**Point defects in crystals that contain molybdenum: gap between filled and empty levels and defect formation energy**

Here are 8 point defects in crystals that contain molybdenum, each with its gap between filled and empty levels and defect formation energy as calculated with r2SCAN+D3(BJ) in VASP 6.6.1.

| crystal | crystal structure | defect | gap between filled and empty levels (eV) | defect formation energy (eV) |
|---|---|---|---|---|
| W2MoTeS5 | Cm | S vacancy (site 2 of 5), cell of 26 atoms | 0.50 | 3.33 |
| Mo2SeS3 | Pm | S vacancy (site 1 of 3), cell of 35 atoms | 0.57 | 3.37 |
| WMo3Se2S6 | Cm | S vacancy (site 2 of 6), cell of 23 atoms | 0.35 | 3.58 |
| WMo3Se6S2 | Cm | Mo vacancy (site 3 of 3), cell of 23 atoms | 0.00 | 5.34 |
| Mo4Se7S | P3m1 | Se-on-Mo antisite (site 4 of 4), cell of 36 atoms | 0.00 | 5.45 |
| MoSeS | Pnma | Mo vacancy, cell of 23 atoms | 0.06 | 5.78 |
| W2Mo3Se7S3 | Cm | W vacancy (next to 3 S and 3 Se), cell of 29 atoms | 0.04 | 5.86 |
| WMoSe2S2 | Cm | W vacancy, cell of 35 atoms | 0.00 | 6.24 |

Ordering the crystals by rising defect formation energy puts them roughly in order of falling gap between filled and empty levels. The Mo vacancy in MoSeS and the Mo vacancy in WMo3Se6S2 are an exception. The Mo vacancy in MoSeS has a higher defect formation energy than the Mo vacancy in WMo3Se6S2 (5.78 eV and 5.34 eV), but a larger gap between filled and empty levels (0.06 eV and 0.00 eV). Another exception is the W vacancy in W2Mo3Se7S3 compared with the Se-on-Mo antisite in Mo4Se7S. Its defect formation energy is higher, 5.86 eV against 5.45 eV. Its gap between filled and empty levels, at 0.04 eV, is nonetheless larger than that of the Se-on-Mo antisite in Mo4Se7S, at 0.00 eV. All defects here are neutral, and their energies assume atoms are exchanged with the pure elements.